Listed here are 13 crystals that contain niobium together with their Young's modulus, volume per atom, minimum optical phonon frequency and transverse speed of sound, each calculated with PET-OMat-S in UPET.

```
crystal     structure  Young's modulus (GPa)  volume per atom (Å³)  min. optical phonon at Γ (cm⁻¹)  transverse speed of sound (km/s)
HfNb2VN4         P2/m                 314.63                10.716                           −183.5                               3.6
Ta2Nb3N5         R-3m                 187.36                10.999                             64.1                               2.5
NbCrO4           Cmmm                 216.16                11.392                           −143.4                               4.0
TaNb2Ru9         Cmmm                 300.56                14.821                             72.6                               3.1
TiNbSi2          Pmm2                 159.80                15.466                            100.2                               3.4
TaNbP2             C2                 280.93                16.044                            111.8                               3.6
TaNb4Ru5         P2/m                 213.67                16.101                            −87.5                               2.7
Nb2VRe           P2/m                 177.33                16.161                            145.6                               2.4
TaNbP4             Cm                 219.13                16.206                            139.2                               3.6
HfNbSi2          Pmmm                 155.13                16.783                            −84.7                               2.7
Nb2AsP           Imm2                 241.24                17.015                            154.7                               3.7
Ta2Nb2WGe5       R-3m                  91.09                18.108                             45.9                               1.8
TaNb2            Fmmm                  40.38                18.293                             88.5                               1.1
```

HfNb2VN4 shows the highest Young's modulus, 314.63 GPa, whereas TaNb2 shows the lowest, 40.38 GPa. In most cases, a crystal with a higher transverse speed of sound also has a higher Young's modulus. NbCrO4 and TaNb2Ru9 run against this tendency. NbCrO4 has the higher transverse speed of sound of the two (4.0 km/s against 3.1 km/s), yet its Young's modulus is lower (216.16 GPa against 300.56 GPa).

For clarity: imaginary phonon frequencies are recorded in the table as negative numbers. A structure with such frequencies is not stable in the form considered.